The following table summarizes the Young's modulus, volume per atom, transverse speed of sound and bulk modulus calculated for 12 crystals of three elements, where every calculation used SevenNet-l3i5 in SevenNet 0.13.0.

```
crystal                    Young's modulus (GPa)  volume per atom (Å³)  transverse speed of sound (km/s)  bulk modulus (GPa)
AlGaO3 (R3c)                               277.4                 9.376                             4.596              211.18
Ti4P2C (P-62m)                             199.7                13.693                             4.114              153.40
MnFePd6 (Fm-3m)                            178.7                14.835                             2.536              169.85
Ta2Al3Rh (P6_3/mmc)                        158.8                15.568                             2.472              164.09
NbVW2 (C2/m)                               155.1                15.918                             2.039              251.80
AlBP2 (P-4m2)                              154.0                14.863                             4.584              138.97
WMoO6 (P2_1)                               111.7                14.492                             3.005               53.01
LiMgF3 (cubic perovskite)                   96.8                11.943                             3.965               65.55
Si5GeSn2 (Pm)                               81.4                24.218                             2.839               70.51
LiZnAs (half-Heusler)                       77.0                17.812                             2.588               52.86
In2TeO2 (I4/mmm)                            45.8                17.356                             1.485               72.65
Y4Sb2S3 (P-6m2)                             44.5                27.907                             1.882               56.03
```

In general, a larger volume per atom goes along with a lower transverse speed of sound in this set. For Si5GeSn2 and Ta2Al3Rh the tendency does not hold. With 24.218 Å³, the volume per atom of Si5GeSn2 is larger than the 15.568 Å³ of Ta2Al3Rh, yet its transverse speed of sound, 2.839 km/s, is higher than 2.472 km/s. The volume per atom of MnFePd6 (14.835 Å³) is close to that of AlBP2 (14.863 Å³), yet the two differ markedly in transverse speed of sound, with 2.536 km/s against 4.584 km/s.